**Table of distance to the site's neighbours and change in volume per atom for aluminium-doped crystals**

I calculated distance to the site's neighbours and change in volume per atom for 6 aluminium-doped crystals with HSE06, using the unnamed code. The results are collected in the table below.

```
crystal,crystal structure,defect,mean distance to neighbours (Å),change in volume (%)
WSi2,I4/mmm,"Al-doped, cell of 27 atoms",2.6483,0.92
Ag,fcc,"Al-doped, cell of 27 atoms",2.8969,-0.46
V2GaC,P6_3/mmc,"Al-doped, cell of 32 atoms",2.7967,0.02
Ta5Si3,I4/mcm,"Al-doped, cell of 32 atoms",2.7907,0.63
ZnBe6Ni,R-3m,"Al-doped, cell of 32 atoms",2.5311,3.43
CdSbO3,R3,"Al-doped, cell of 40 atoms",2.0676,-1.98
```

I see no clear relation between the distance to the site's neighbours and the change in volume per atom in this table.